For each of 12 crystals that contain magnesium, the table gives the formation energy, band gap, effective electron mass and volume per atom as calculated with PBE+D3(BJ) in SIESTA.

| crystal | structure | formation energy (eV/atom) | band gap (eV) | electron mass (mₑ) | volume per atom (Å³) |
|---|---|---|---|---|---|
| Rb2Mg2BiSb | P4mm | −0.5821 | 0.813 | 0.10 | 34.005 |
| Mg3Ag2Se4 | P-43m | −0.7509 | 0.955 | 0.10 | 25.594 |
| MgZnCdS2O | Cmc2_1 | −1.2529 | 1.342 | 0.19 | 18.400 |
| Mg2Zn2Cd2S5O | Cm | −1.0921 | 1.362 | 0.20 | 20.651 |
| La4MgHgSe8 | I-4 | −1.6910 | 0.771 | 0.20 | 25.660 |
| Mg3HgO4 | Cmmm | −2.2006 | 0.841 | 0.22 | 10.884 |
| MgZnGe2O6 | R3 | −1.8559 | 2.629 | 0.26 | 10.177 |
| Mg2SiGeO6 | R3 | −2.4592 | 4.221 | 0.39 | 9.502 |
| MgSiAs2 | Pna2_1 | −0.2656 | 1.559 | 0.40 | 23.540 |
| Mg2GeH2O5 | Imm2 | −1.8739 | 3.466 | 0.44 | 12.540 |
| MgSnO2 | P2_1/m | −1.9144 | 1.691 | 0.66 | 16.092 |
| MgGeO2 | P2_1/m | −1.8333 | 2.023 | 0.82 | 13.704 |

The table shows a broad positive relation between formation energy and volume per atom: a higher formation energy usually accompanies a larger volume per atom. The trend does not hold for Mg2Zn2Cd2S5O relative to La4MgHgSe8: formation energy −1.0921 eV/atom against −1.6910 eV/atom, volume per atom 20.651 Å³ against 25.660 Å³. The crystal with the higher formation energy thus has the smaller volume per atom.

The 8 crystals that contain oxygen have a mean formation energy of −1.8103 eV/atom, the remaining ones −0.8224 eV/atom. The formation energy is highest for MgSiAs2 and lowest for Mg2SiGeO6, at −0.2656 eV/atom and −2.4592 eV/atom respectively.